**A table of crystals that contain aluminium with their shear modulus and band gap**

We start from a table of 11 crystals that contain aluminium. The columns give the shear modulus and band gap, which were obtained from PW91 calculations run in VASP 6.6.1.

| crystal | structure | shear modulus (GPa) | band gap (eV) |
|---|---|---|---|
| AlGa2As3 | I-4m2 | 41 | 0.63 |
| Nb6AlIr | Pm-3 | 87 | 0.00 |
| AlRu | CsCl type | 105 | 0.00 |
| AlN | P6_3/mmc | 123 | 3.31 |
| AlB2As3 | I-4m2 | 75 | 0.65 |
| AlB2N3 | I-4m2 | 222 | 3.25 |
| AlN | zinc blende | 122 | 3.34 |
| AlN | rock salt | 216 | 4.46 |
| AlN | NiAs type | 176 | 4.78 |
| AlNi | CsCl type | 71 | 0.00 |
| AlFe | CsCl type | 100 | 0.00 |

The 5 crystals that contain nitrogen have a mean band gap of 3.83 eV. For the others, the mean is 0.21 eV. As a rule, shear modulus and band gap move together in this table. A higher shear modulus tends to come with a larger band gap, though not in every case. An exception appears with AlRu and AlB2As3. Although AlRu has the higher shear modulus (105 GPa against 75 GPa), its band gap of 0.00 eV is smaller than the 0.65 eV of AlB2As3. A further exception is found with Nb6AlIr and AlGa2As3. Of the two, Nb6AlIr has the higher shear modulus, 87 GPa compared with 41 GPa for AlGa2As3, but its band gap is smaller, at 0.00 eV against 0.63 eV.